### Table of refractive index and maximum zone-centre phonon frequency without LO shift for crystals of space group P3m1

The table lists the refractive index and maximum zone-centre phonon frequency without LO shift of 9 crystals of space group P3m1, all calculated with PBEsol in VASP 6.6.1.

```json
[
  {"crystal": "ScBN2", "long-wavelength refractive index": 2.79, "max. phonon at Γ, no LO shift (cm⁻¹)": 1064.67},
  {"crystal": "InSiCN", "long-wavelength refractive index": 2.70, "max. phonon at Γ, no LO shift (cm⁻¹)": 804.22},
  {"crystal": "Ga3AlN4", "long-wavelength refractive index": 2.34, "max. phonon at Γ, no LO shift (cm⁻¹)": 756.96},
  {"crystal": "AlAgO2", "long-wavelength refractive index": 2.38, "max. phonon at Γ, no LO shift (cm⁻¹)": 661.05},
  {"crystal": "Zn3BeS4", "long-wavelength refractive index": 2.41, "max. phonon at Γ, no LO shift (cm⁻¹)": 580.59},
  {"crystal": "Zn3BeSe4", "long-wavelength refractive index": 2.62, "max. phonon at Γ, no LO shift (cm⁻¹)": 512.39},
  {"crystal": "LuAlP2", "long-wavelength refractive index": 2.89, "max. phonon at Γ, no LO shift (cm⁻¹)": 400.39},
  {"crystal": "Zn3Se2S", "long-wavelength refractive index": 2.64, "max. phonon at Γ, no LO shift (cm⁻¹)": 308.06},
  {"crystal": "MgZnTeSe", "long-wavelength refractive index": 2.57, "max. phonon at Γ, no LO shift (cm⁻¹)": 273.96}
]
```

In this table, the maximum zone-centre phonon frequency without LO shift and the refractive index show no clear relation. The 3 crystals that contain nitrogen have a mean maximum zone-centre phonon frequency without LO shift of 875.28 cm⁻¹, while the others average 456.07 cm⁻¹.